**Point defects in crystals that contain germanium and their outward shift of the neighbours and maximum shift of a host atom**

This table contains 9 point defects in crystals that contain germanium. Their outward shift of the neighbours and maximum shift of a host atom were computed with PBE in VASP.

| crystal | crystal structure | defect | mean outward shift of neighbours (Å) | max. shift of a host atom (Å) |
|---|---|---|---|---|
| Mg4SiGe | P4/mmm | Mg-on-Si antisite, cell of 24 atoms | 0.08 | 0.08 |
| SiGe3O8 | Immm | Ge vacancy (site 1 of 2), cell of 35 atoms | 0.08 | 0.14 |
| SrSc2HfGe2 | I4mm | Sc-on-Sr antisite, cell of 30 atoms | −0.22 | 0.30 |
| Si2GeC | P3m1 | Si-on-C antisite, cell of 36 atoms | 0.30 | 0.35 |
| SiGeSn2O8 | I-4 | Si-on-Sn antisite (8-fold site), cell of 24 atoms | −0.06 | 0.41 |
| SiGe3 | P3m1 | Ge vacancy (site 2 of 6), cell of 31 atoms | −0.21 | 0.42 |
| Ge3Sn3N8 | Pm | Sn vacancy (site 1 of 3), cell of 27 atoms | 0.05 | 0.43 |
| Si2GeN4 | Imma | Si vacancy (4-fold site), cell of 27 atoms | 0.31 | 0.44 |
| Ge5Sn3 | P3m1 | Sn vacancy (site 3 of 3), cell of 31 atoms | −0.49 | 0.51 |

In the present data, the maximum shift of a host atom and the outward shift of the neighbours are not related in any evident way.